## A survey of elastic constant C11, density, transverse speed of sound and bulk modulus in crystals of space group P3m1

For 8 crystals of space group P3m1 we collect here the elastic constant C11, density, transverse speed of sound and bulk modulus, obtained from calculations with PBEsol in VASP.

| crystal | C11 (GPa) | density (g/cm³) | transverse speed of sound (km/s) | bulk modulus (GPa) |
|---|---|---|---|---|
| AlTlAsP | 102.9 | 5.628 | 2.3 | 63 |
| CdHgS2 | 84.7 | 6.220 | 1.6 | 61 |
| In3SbP2 | 91.9 | 5.171 | 2.2 | 56 |
| Mg6TeS5 | 78.0 | 2.491 | 2.5 | 53 |
| Cd3Hg3Se5S | 72.9 | 6.737 | 1.5 | 53 |
| Mg4TeSeS2 | 70.9 | 2.957 | 2.2 | 48 |
| MgCd3TeSe3 | 66.8 | 5.134 | 1.6 | 47 |
| Hg4Te3Se | 61.8 | 7.900 | 1.3 | 43 |

The elastic constant C11 and the bulk modulus broadly go together: where the elastic constant C11 is higher, the bulk modulus is usually higher as well. A counterexample is provided by In3SbP2 and CdHgS2. With an elastic constant C11 of 91.9 GPa, In3SbP2 lies above CdHgS2 at 84.7 GPa, but its bulk modulus, at 56 GPa, is lower than the 61 GPa found for CdHgS2.